# Calculated density, minimum optical phonon frequency and maximum zone-centre phonon frequency without LO shift of crystals of space group Immm

For 10 crystals of space group Immm, the density, minimum optical phonon frequency and maximum zone-centre phonon frequency without LO shift were calculated with PBE, using the unnamed plane-wave code, and the results are collected in the table.

\begin{tabular}{lrrr}
\hline
crystal & density (g/cm³) & min. optical phonon at Γ (cm⁻¹) & max. phonon at Γ, no LO shift (cm⁻¹) \\
\hline
TiVW2O8 & 7.5 & 134 & 715.67 \\
MgPb2TeSe2 & 7.0 & 25 & 168.29 \\
HfGe3O8 & 6.8 & 52 & 820.55 \\
Zr3HfO8 & 6.2 & 73 & 752.56 \\
TiSn3O8 & 6.1 & 98 & 717.80 \\
ZrTi2N3 & 6.0 & 180 & 558.95 \\
Sc2InN3 & 5.7 & 129 & 531.01 \\
Sn3Se2S & 5.6 & -78 & 163.04 \\
Ge3Se2S & 5.2 & -121 & 177.08 \\
LiC & 1.3 & 287 & 1882.94 \\
\hline
\end{tabular}

Sorting by density does not put the maximum zone-centre phonon frequency without LO shift values into any recognisable order. The highest density in this set belongs to TiVW2O8 (7.5 g/cm³) and the lowest to LiC (1.3 g/cm³). When the table shows a negative phonon frequency, this is an imaginary frequency written in the usual way. It indicates that the structure is not stable in this form.